### On the mean nearest-neighbour distance and band gap of crystals that contain sulfur

For 20 crystals that contain sulfur, the mean nearest-neighbour distance and band gap were calculated with PBEsol in the unnamed plane-wave code, and the results are collected in the following table. The column of mean atomic masses is derived from the formulae and does not depend on the calculations.

| crystal | structure | mean nearest-neighbour distance (Å) | mean atomic mass (u) | band gap (eV) |
|---|---|---|---|---|
| ReMoTe2S2 | Imm2 | 2.48 | 100 | 0.0 |
| Hg3Te2S | P3m1 | 2.68 | 148 | 0.0 |
| LuS2 | P4/nmm | 2.72 | 80 | 0.0 |
| ScGeBiTe2S2 | Imm2 | 2.59 | 92 | 0.0 |
| BaZrS3 | P6_3/mmc | 2.71 | 65 | 0.0 |
| CdPb3S4 | Pm-3m | 2.90 | 108 | 0.0 |
| Hf2SiGeS2 | P-4m2 | 2.60 | 87 | 0.0 |
| ZrS2 | fluorite | 2.68 | 52 | 0.0 |
| MnNiSeS | R3m | 2.35 | 56 | 0.0 |
| TlS | I4/mcm | 2.75 | 118 | 0.2 |
| Zn4Se3S | P-6m2 | 2.37 | 66 | 0.3 |
| GaInAg2S4 | I-4 | 2.37 | 66 | 0.6 |
| Y2TlCuS4 | Cmcm | 2.55 | 72 | 0.7 |
| Zn2InCuS4 | I-42m | 2.31 | 55 | 0.8 |
| FeS2 | Pnnm | 2.19 | 40 | 0.9 |
| ZnCd3S4 | I-42m | 2.40 | 66 | 1.2 |
| Zn2CdSeS2 | Cmc2_1 | 2.38 | 64 | 1.4 |
| SiSnSe2S2 | C2 | 2.23 | 61 | 1.6 |
| ZnGa2S4 | I-42m | 2.30 | 48 | 1.9 |
| Be2AlCuS4 | I-42m | 2.15 | 30 | 2.2 |

In general, a higher mean atomic mass is accompanied by a larger mean nearest-neighbour distance, although the relation is not strict. An exception is provided by Zn4Se3S and ZrS2. The mean atomic mass is higher for Zn4Se3S, at 66 u compared with 52 u, yet the mean nearest-neighbour distance of Zn4Se3S is smaller, at 2.37 Å compared with 2.68 Å. A further exception is provided by ReMoTe2S2 and BaZrS3. The higher mean atomic mass is found for ReMoTe2S2 (100 u against 65 u), yet its mean nearest-neighbour distance of 2.48 Å is smaller than the 2.71 Å obtained for BaZrS3. At one end of the range lies CdPb3S4, with a mean nearest-neighbour distance of 2.90 Å, and at the other end lies Be2AlCuS4, with a mean nearest-neighbour distance of 2.15 Å. Whether each of these crystals can actually be made is not established by such calculations. Some are known only as computed structures.